### Point defects in crystals that contain cobalt: maximum atomic spin moment and change in volume per atom

The table below lists the maximum atomic spin moment and change in volume per atom of 7 point defects in crystals that contain cobalt, all calculated with PBEsol in the unnamed code.

| crystal | crystal structure | defect | max. spin moment of an atom (μB) | change in volume (%) |
|---|---|---|---|---|
| MnFeCoNi5 | P4/mmm | Cr-doped, cell of 32 atoms | 3.113 | -0.41 |
| Co2AuSn | Pmmm | Fe-doped, +1% biaxial strain in the (100) plane, cell of 32 atoms | 2.404 | 0.22 |
| MnCo2Si | Heusler | Ga-doped, cell of 32 atoms | 2.906 | 0.45 |
| LiCo2O4 | Imma | Cu-doped, cell of 28 atoms | 2.232 | 0.86 |
| MgCo2 | P6_3/mmc | Pt-doped, cell of 36 atoms | 1.356 | 1.52 |
| CoNiCu4 | R-3m | Pd-doped, cell of 24 atoms | 1.477 | 2.12 |
| Al2GaCo3 | P4/mmm | Pb-doped, cell of 24 atoms | 0.250 | 3.85 |

The change in volume per atom ranges from -0.41 % for Cr-doped MnFeCoNi5 up to 3.85 % for Pb-doped Al2GaCo3. As a rough rule, crystals with a larger maximum atomic spin moment here tend to have a smaller change in volume per atom, though not in every case. For Ga-doped MnCo2Si and Fe-doped Co2AuSn, the maximum atomic spin moment is 2.906 μB and 2.404 μB, and the change in volume per atom is 0.45 % and 0.22 %. Here the crystal with the larger maximum atomic spin moment has the larger change in volume per atom, against the tendency.